## Crystals that contain nitrogen: calculated formation energy, transverse speed of sound, bulk modulus and Poisson's ratio

For this numerical experiment the formation energy, transverse speed of sound, bulk modulus and Poisson's ratio of 15 crystals that contain nitrogen were calculated with MACE-MPA-0, using MACE 0.3.16, and the results are collected in the following table.

| crystal | structure | formation energy (eV/atom) | transverse speed of sound (km/s) | bulk modulus (GPa) | Poisson's ratio |
|---|---|---|---|---|---|
| ScAlGa2N4 | Cmmm | -0.778 | 4.39 | 198.08 | 0.27 |
| YScInN3 | Pmmm | -1.106 | 4.36 | 176.33 | 0.23 |
| ScAlGa4N6 | Cm | -0.848 | 4.11 | 155.68 | 0.27 |
| HfTi3NbN5 | Imm2 | -1.622 | 4.05 | 256.47 | 0.29 |
| ZrTiMoN3 | I4mm | -1.247 | 3.81 | 249.75 | 0.32 |
| ScZn2PN4 | I-4 | -0.743 | 3.79 | 150.91 | 0.30 |
| VCrWN3 | P3m1 | -0.572 | 3.55 | 290.33 | 0.31 |
| Y2C3N6 | C2/m | -0.882 | 3.48 | 112.99 | 0.33 |
| Ta5Cr2WN8 | C2/m | -0.771 | 3.45 | 353.51 | 0.31 |
| HfTiMoN3 | I4mm | -1.299 | 3.42 | 273.14 | 0.32 |
| In4CN3 | Pm-3m | 0.535 | 3.37 | 168.63 | 0.27 |
| Co3Ni3N2 | P312 | 0.010 | 2.82 | 190.30 | 0.34 |
| SiGeSn4N8 | Pm | -0.017 | 2.68 | 139.44 | 0.37 |
| YGaIn2N4 | Pm | -0.432 | 2.50 | 107.10 | 0.34 |
| TaNbN | P4/nmm | -0.745 | 2.47 | 304.73 | 0.39 |

Within the table, TaNbN has the highest Poisson's ratio, at 0.39, while YScInN3 has the lowest, at 0.23. Crystals with a higher Poisson's ratio tend to have a lower transverse speed of sound, although the trend is not strict. One pair that departs from this trend is ZrTiMoN3 and In4CN3. Although the Poisson's ratio of ZrTiMoN3 is higher (0.32 compared with 0.27), its transverse speed of sound of 3.81 km/s is higher than the 3.37 km/s found for In4CN3. The mean Poisson's ratio amounts to 0.27 among the 4 crystals that contain scandium and to 0.33 among the remaining ones.